The table lists work function and mean nearest-neighbour distance for 8 films that contain sodium. All values were calculated with PBE in Quantum ESPRESSO.

```
crystal           crystal structure                     film  work function (eV)  mean nearest-neighbour distance (Å)
NaLiGaPTe(110)                    –  10 Å, Na at the surface                2.51                                2.557
NaTiO2(11-20)                  R-3m                    7.5 Å                1.94                                2.056
NaTl(110)                         –   8 Å, Na at the surface                3.14                                3.280
Na3Ag2Hg4(10-10)                  –  14 Å, Ag at the surface                3.91                                3.006
NaTl3Pb2(110)                     –   8 Å, Pb at the surface                3.76                                3.319
NaHg2(10-10)                      –  14 Å, Hg at the surface                3.83                                3.150
Na3Al2Hg4(10-10)                  –  14 Å, Al at the surface                4.09                                2.979
NaYBi(100)                   I4/mmm                    6.7 Å                3.24                                3.203
```

Na3Al2Hg4(10-10) and NaTiO2(11-20) mark the two ends of the work function range. The value is 4.09 eV for Na3Al2Hg4(10-10) and 1.94 eV for NaTiO2(11-20). No clear link between the mean nearest-neighbour distance and the work function is seen here. The mean work function is 3.94 eV for crystals that contain mercury, of which there are 3. For the rest it is 2.92 eV.